Crystals of three elements: elastic constant C11, transverse speed of sound and elastic constant C12

For this comparison I took 9 crystals of three elements and calculated their elastic constant C11, transverse speed of sound and elastic constant C12 with PBEsol, using VASP 6.6.1.

```
crystal            C11 (GPa)  transverse speed of sound (km/s)  C12 (GPa)
AlFeMo (I4mm)         348.90                             3.847        126
InPt5P (P4/mmm)       310.87                             2.003        235
TiSi3C4 (P-4m2)       430.13                             5.272         42
CaPb2P2 (P-3m1)        82.62                             1.740         27
LiGa2Ni (Heusler)     134.02                             2.794         88
TiRu2Sn (Heusler)     384.48                             3.387        151
Hg4Te3Se (P3m1)        61.79                             1.300         38
NbWC2 (P4/mmm)        598.95                             4.178        312
AlAgTe2 (P3m1)         77.70                             1.639         42
```

Crystals with a higher elastic constant C12 mostly turn out to have a higher elastic constant C11 as well. The rule does not hold for InPt5P compared with TiSi3C4. Its elastic constant C12 is higher (235 GPa versus 42 GPa), but its elastic constant C11 is lower (310.87 GPa versus 430.13 GPa). The highest elastic constant C12 in the table belongs to NbWC2, at 312 GPa, and the lowest to CaPb2P2, at 27 GPa.